Values of mean nearest-neighbour distance, maximum zone-centre phonon frequency without LO shift, density and formation energy in crystals that contain oxygen

Calculations with MACE-MPA-0, run in MACE 0.3.16, provide the mean nearest-neighbour distance, maximum zone-centre phonon frequency without LO shift, density and formation energy of the 16 crystals that contain oxygen below.

```
crystal,structure,mean nearest-neighbour distance (Å),"max. phonon at Γ, no LO shift (cm⁻¹)",density (g/cm³),formation energy (eV/atom)
Ce2TiO6,P-3m1,2.1880,555.90,6.410,-3.33
Sc3InO6,Cm,2.0608,629.97,4.524,-3.14
SiO2,Pna2_1,1.6244,1158.59,2.122,-2.98
MgZnAl4O8,F-43m,1.9382,726.57,3.968,-2.96
CaZr2PbO6,Cmmm,2.2080,705.90,6.160,-2.95
BaHfTi2O6,P4/mmm,2.0932,777.03,6.912,-2.86
ZrHfSn2O8,Pmmm,2.0978,740.30,6.840,-2.69
KNaTaNbO6,R3,2.0525,768.49,4.877,-2.68
BaCaYAsO6,F-43m,2.1076,740.39,5.319,-2.66
MgZnSiO4,I2_12_12_1,1.7512,863.34,3.655,-2.55
BaSrLi8B4O12,Cmmm,1.6752,1262.62,2.855,-2.54
SrRuO3,C2/m,2.1645,638.86,5.937,-1.89
Ba2LaAg3O7,Pmmm,2.2463,596.46,6.614,-1.65
In2CuGeO6,P-6m2,1.9722,688.84,6.330,-1.39
Li8Te3O,Pm-3m,2.4260,443.88,3.295,-1.10
Ir2Pb2O5,P4/mmm,2.1631,688.24,11.585,-0.73
```

A higher maximum zone-centre phonon frequency without LO shift generally goes along with a smaller mean nearest-neighbour distance in this table, although the trend is not strict. Compared with Sc3InO6, CaZr2PbO6 has a higher maximum zone-centre phonon frequency without LO shift (705.90 cm⁻¹ against 629.97 cm⁻¹) and still a mean nearest-neighbour distance that is larger (2.2080 Å against 2.0608 Å). At 1262.62 cm⁻¹, the maximum zone-centre phonon frequency without LO shift of BaSrLi8B4O12 is the highest in the table. The lowest maximum zone-centre phonon frequency without LO shift belongs to Li8Te3O, with 443.88 cm⁻¹.